Crystals of space group I4/mmm and their maximum zone-centre phonon frequency without LO shift and mean nearest-neighbour distance

I ran 13 crystals of space group I4/mmm through SIESTA at the PBE level. The table gives their maximum zone-centre phonon frequency without LO shift and mean nearest-neighbour distance.

```
crystal,"max. phonon at Γ, no LO shift (cm⁻¹)",mean nearest-neighbour distance (Å)
YIr2Si2,491.59,2.56
Ti2Cd,274.84,2.83
Al2Ga,271.61,2.85
Li3AuF4,533.14,2.14
Zr2Cd,178.53,3.08
BaAu2S2,221.00,2.86
TaAl3,354.67,2.73
TiAl3,346.95,2.76
Al2Ru,445.12,2.61
SrLi2Ga2,337.08,2.74
Hf2Cd,142.68,3.07
Zr2Cu,216.07,2.85
SrP2,577.25,2.41
```

Li3AuF4 has the smallest mean nearest-neighbour distance here, 2.14 Å. At the other end is Zr2Cd, with 3.08 Å. Mean nearest-neighbour distance and maximum zone-centre phonon frequency without LO shift tend to go opposite ways. Where the mean nearest-neighbour distance is larger, the maximum zone-centre phonon frequency without LO shift is usually lower.

Hf2Cd and Zr2Cd are a counterexample. With 3.08 Å against 3.07 Å, Zr2Cd has the larger mean nearest-neighbour distance. But its maximum zone-centre phonon frequency without LO shift is higher: 178.53 cm⁻¹, against 142.68 cm⁻¹ for Hf2Cd. The mean nearest-neighbour distance shows no steady trend in the series Ti2Cd 2.83 Å, Zr2Cd 3.08 Å, Hf2Cd 3.07 Å, where only one element changes down a group.